Calculated density of states near the Fermi level and Fermi velocity of crystals with the Heusler structure

We calculate the density of states near the Fermi level and Fermi velocity of 8 crystals with the Heusler structure. We use SCAN and run the calculations in VASP. The table below shows the results. The crystal structures come from an earlier relaxation with PBEsol. The mean atomic mass is not a calculated result. It follows from the formula alone.

| crystal | DOS within 0.2 eV of the Fermi level (states/eV per atom) | mean Fermi velocity (×10⁵ m/s) | mean atomic mass (u) |
|---|---|---|---|
| Ni2AuSn | 0.49 | 7.163 | 108 |
| Ni2AuGe | 0.53 | 6.409 | 97 |
| Ni2AuBi | 0.50 | 5.794 | 131 |
| MnCo2Si | 0.28 | 5.698 | 50 |
| ZnCo2Ge | 0.47 | 5.448 | 64 |
| MnCo2Ge | 0.32 | 5.331 | 61 |
| LiTiAg2 | 0.89 | 3.421 | 68 |
| BeCo2Ge | 0.42 | 2.925 | 50 |

The mean atomic mass and the density of states near the Fermi level tend to rise together. A higher mean atomic mass usually goes with a higher density of states near the Fermi level. An exception is Ni2AuSn against LiTiAg2. Its mean atomic mass is higher (108 u against 68 u), yet its density of states near the Fermi level is lower (0.49 states/eV per atom against 0.89 states/eV per atom). At the top of the density of states near the Fermi level scale stands LiTiAg2, with 0.89 states/eV per atom. At the bottom stands MnCo2Si, with 0.28 states/eV per atom. The 4 crystals that contain cobalt have a mean density of states near the Fermi level of 0.37 states/eV per atom. The others have a mean of 0.60 states/eV per atom.